Results for crystals that contain iodine: band gap and effective hole mass

We ran PBEsol calculations in VASP for 12 crystals that contain iodine. The table gives the resulting band gap and effective hole mass for each of them. The structures used here come from an earlier relaxation with PBE.

| crystal | band gap (eV) | hole mass (mₑ) |
|---|---|---|
| LiPbIO (C2/m) | 2.34 | 2.737 |
| Na3LiI4 (R-3m) | 3.53 | 0.831 |
| Na3ICl2 (P-3m1) | 2.84 | 0.761 |
| CsCdIF2 (Pmmm) | 2.05 | 0.704 |
| Ag3I2Br (P-6m2) | 0.48 | 0.687 |
| Tl3ICl2 (P-6m2) | 1.97 | 0.412 |
| In3I2Br (P-6m2) | 0.98 | 0.236 |
| Cs2Au2IBr5 (Fmm2) | 0.67 | 0.200 |
| Cs2GePbI6 (P4/m) | 0.98 | 0.155 |
| Cs2RbPb3I9 (P-3m1) | 1.40 | 0.148 |
| Cs2SnPbI5Cl (Pmmm) | 0.95 | 0.108 |
| Cs2RbGe3I9 (P-3m1) | 0.58 | 0.061 |

In most cases, the crystal with the larger effective hole mass also has the larger band gap. An exception: Ag3I2Br has an effective hole mass of 0.687 mₑ and Cs2RbPb3I9 one of 0.148 mₑ, so the effective hole mass of Ag3I2Br is larger. Even so, the band gap of Ag3I2Br (0.48 eV) is smaller than that of Cs2RbPb3I9 (1.40 eV). Looking at the band gap column, the values range from 0.48 eV for Ag3I2Br up to 3.53 eV for Na3LiI4.